### Films that contain cadmium and their calculated minimum direct gap and surface energy

Table 1 gives calculated values of minimum direct gap and surface energy for 16 films that contain cadmium. The calculations used PBE and were run in GPAW.

<table>
<tr><th>crystal</th><th>crystal structure</th><th>film</th><th>minimum direct gap (eV)</th><th>surface energy (J/m²)</th></tr>
<tr><td>Mg2ZnCdO4(11-20)</td><td>P3m1</td><td>8.4 Å</td><td>1.6</td><td>0.9</td></tr>
<tr><td>CdMoSnO6(11-20)</td><td>P312</td><td>5.3 Å</td><td>2.5</td><td>0.6</td></tr>
<tr><td>SrCdGeTe4(100)</td><td>P-42m</td><td>4.2 Å</td><td>1.5</td><td>0.2</td></tr>
<tr><td>MgZnCd2Te4(010)</td><td>Cm</td><td>6.9 Å</td><td>1.7</td><td>0.2</td></tr>
<tr><td>ZnCd2Te2S(010)</td><td>Cm</td><td>6.6 Å</td><td>1.7</td><td>0.3</td></tr>
<tr><td>BaCd2P2(11-20)</td><td>P-3m1</td><td>6.7 Å</td><td>0.5</td><td>0.6</td></tr>
<tr><td>Cd3TeSe2(11-20)</td><td>P3m1</td><td>4.5 Å</td><td>1.9</td><td>0.2</td></tr>
<tr><td>CdPbSeS(11-20)</td><td>R3m</td><td>8.3 Å</td><td>1.8</td><td>0.2</td></tr>
<tr><td>CdTe(10-10)</td><td>wurtzite</td><td>12.1 Å</td><td>1.2</td><td>0.2</td></tr>
<tr><td>MgCdTe2(11-20)</td><td>P3m1</td><td>9.3 Å</td><td>2.0</td><td>0.2</td></tr>
<tr><td>ZnCdHgTe3(010)</td><td>Imm2</td><td>11.4 Å</td><td>0.9</td><td>0.2</td></tr>
<tr><td>Mg5CdO6(100)</td><td>C2/m</td><td>13.9 Å</td><td>1.1</td><td>2.1</td></tr>
<tr><td>Zn2CdTe3(11-20)</td><td>P3m1</td><td>6.7 Å</td><td>1.6</td><td>0.2</td></tr>
<tr><td>CdS(11-20)</td><td>wurtzite</td><td>6.3 Å</td><td>2.0</td><td>0.3</td></tr>
<tr><td>Cd3Br4F2(100)</td><td>I4/mmm</td><td>4.1 Å</td><td>1.6</td><td>0.2</td></tr>
<tr><td>ZnCdO2(010)</td><td>Pmc2_1</td><td>6.1 Å</td><td>0.9</td><td>0.7</td></tr>
</table>

The minimum direct gap and the surface energy do not appear to be related in any clear way in these data. At 2.5 eV, the minimum direct gap of CdMoSnO6(11-20) is the largest in the set. At 0.5 eV, that of BaCd2P2(11-20) is the smallest.